The following table contains the mean nearest-neighbour distance and band gap of 16 crystals of space group Cm. These values were obtained by calculation with PBE, run in VASP.

| crystal | mean nearest-neighbour distance (Å) | band gap (eV) |
|---|---|---|
| MgIn2Cd2SiO8 | 1.98 | 1.0 |
| TaNbS5 | 2.28 | 0.6 |
| AlIn3BP5 | 2.29 | 0.4 |
| MgSn3PbTe2Se3 | 2.88 | 0.3 |
| ZrNb2CrN4 | 2.16 | 0.0 |
| AlIn2AsN2 | 2.15 | 0.0 |
| Ga5InAs6 | 2.50 | 0.0 |
| ZrTaNbN3 | 2.20 | 0.0 |
| Pd3Rh3Bi5Sb | 2.77 | 0.0 |
| W4Si5C3 | 2.14 | 0.0 |
| Ga5InSb3As3 | 2.57 | 0.0 |
| Mg10Al3Sn | 2.89 | 0.0 |
| Ni5Pd3Si8 | 2.34 | 0.0 |
| Ti2NbAl8 | 2.73 | 0.0 |
| La4Te3SO4 | 2.49 | 0.0 |
| Cd5Hg3Te8 | 2.87 | 0.0 |

The mean nearest-neighbour distance and the band gap did not appear to be related in any clear way for these crystals. The largest mean nearest-neighbour distance in the table was that of Mg10Al3Sn (2.89 Å), and the smallest was that of MgIn2Cd2SiO8 (1.98 Å).

It is known that PBE tends to give band gaps below the measured values. Not all of these crystals were necessarily accessible in practice. The calculations did not address this, and some structures were purely hypothetical.